Elastic constant C44, Young's modulus and elastic constant C33 of crystals that contain nickel

The table below lists the elastic constant C44, Young's modulus and elastic constant C33 of 14 crystals that contain nickel, all calculated with MACE-MPA-0 in MACE.

| crystal | structure | C44 (GPa) | Young's modulus (GPa) | C33 (GPa) |
|---|---|---|---|---|
| Li6NiPb2 | P-62m | 8 | 33.90 | 50.34 |
| Ni3PtGe4 | R3 | 18 | 53.15 | 154.34 |
| Al4NiRu | R-3m | 38 | 110.09 | 188.73 |
| Al5Ni2 | R-3m | 44 | 98.52 | 219.09 |
| Mn2Ni3Pd3N2 | P4mm | 40 | 140.98 | 219.86 |
| Ni4CuAgSn2 | R-3m | 28 | 81.78 | 229.04 |
| Al7Co2Ni2Cu4 | P3m1 | 56 | 129.39 | 248.24 |
| NiIrRuSi6 | P3m1 | 26 | 66.57 | 249.47 |
| Ni2PdPt | P4/mmm | 117 | 212.60 | 258.07 |
| CoNiPd | I4mm | 119 | 227.40 | 260.51 |
| CoNi6Pd | P4/mmm | 127 | 247.45 | 287.42 |
| Al3NiCuRu | P3m1 | 46 | 156.66 | 307.63 |
| MnFeNi9Pt | P3m1 | 80 | 244.93 | 367.71 |
| Co3NiRu3 | R3m | 113 | 328.97 | 396.34 |

If we sort by Young's modulus, Co3NiRu3 comes out on top with 328.97 GPa and Li6NiPb2 ends up last with 33.90 GPa. As a rule, elastic constant C44 and Young's modulus move together in this table. A higher elastic constant C44 tends to come with a higher Young's modulus, though not in every case. A departure from this is found for Ni2PdPt and MnFeNi9Pt. Although the elastic constant C44 of Ni2PdPt is higher (117 GPa versus 80 GPa), its Young's modulus is lower (212.60 GPa versus 244.93 GPa). Among the crystals, 4 contain cobalt. Their Young's modulus averages 233.30 GPa, and that of the other crystals averages 119.92 GPa.